### Band gaps computed for crystals of four elements

Here are 7 crystals of four elements with their band gaps. The values were calculated with HSE06@PBE, using GPAW 26.7.0. Before these calculations, the structures were relaxed with PBE, which is a different method from the one used for the values here. The mean atomic mass is not a result of the calculations. It follows directly from the formula.

```
crystal      structure  mean atomic mass (u)  band gap (eV)
AlGaTeO6       P-42_1m                 35.59          3.002
BaSrAs4O12        P2/m                 39.81          4.884
LaY2AlO6          P3m1                 43.97          4.533
YGa6InN8         P-42m                 45.88          2.202
ZnCdSn2O6           R3                 51.12          2.686
Pb12TeSeS10       C2/m                125.57          0.760
Cs2Pb2I3Br3       Pmm2                130.06          2.137
```

The band gap and the mean atomic mass mostly move in opposite directions here, with a larger band gap usually meaning a lower mean atomic mass. Compare BaSrAs4O12 with AlGaTeO6: the band gap is 4.884 eV for BaSrAs4O12 and 3.002 eV for AlGaTeO6, so BaSrAs4O12 has the larger band gap. Even so, its mean atomic mass of 39.81 u is higher than the 35.59 u of AlGaTeO6.